# Table of density of states near the Fermi level, surface energy and mean nearest-neighbour distance, films with (100) faces

Calculated density of states near the Fermi level, surface energy and mean nearest-neighbour distance for 11 films with (100) faces follow. Method: r2SCAN, program: unnamed code.

| crystal | crystal structure | film | DOS within 0.2 eV of the Fermi level (states/eV per atom) | surface energy (J/m²) | mean nearest-neighbour distance (Å) |
|---|---|---|---|---|---|
| HfCo2Si2(100) | I4/mmm | 7.4 Å | 0.842 | 2.84 | 2.3169 |
| TiNiGe2(100) | Pmn2_1 | 7.7 Å | 0.589 | 1.21 | 2.4532 |
| AlAg8(100) | I4/mmm | 8.5 Å | 0.305 | 1.08 | 2.8033 |
| InNiPdSb(100) | Pmn2_1 | 3.6 Å | 0.642 | 0.84 | 2.4796 |
| CsAgF3(100) | I4/mcm | 12.6 Å | 0.226 | 0.35 | 2.2664 |
| Ba2IrO4(100) | I4/mmm | 10.0 Å | 0.564 | 1.06 | 2.1855 |
| AlBP2(100) | C2/m | 11.8 Å | 0.252 | 0.86 | 2.0111 |
| TiMoN(100) | Imma | 6.2 Å | 0.666 | 2.14 | 2.0130 |
| AlIn6(100) | C2/m | 17.5 Å | 0.383 | 0.37 | 3.0972 |
| Ti2N(100) | I4_1/amd | 8.2 Å | 0.600 | 2.01 | 2.0288 |
| Ta4W(100) | I4/m | 3.6 Å | 1.264 | 3.07 | 2.6555 |

Ta4W(100) has the highest density of states near the Fermi level, 1.264 states/eV per atom. CsAgF3(100) has the lowest, 0.226 states/eV per atom. A higher surface energy generally goes with a higher density of states near the Fermi level, though not in every case. Compare AlAg8(100) and InNiPdSb(100): surface energy is 1.08 J/m² and 0.84 J/m², density of states near the Fermi level is 0.305 states/eV per atom and 0.642 states/eV per atom. So AlAg8(100) has the higher surface energy but the lower density of states near the Fermi level. For the 3 crystals that contain aluminium, the mean density of states near the Fermi level comes to 0.313 states/eV per atom. The other crystals give 0.674 states/eV per atom.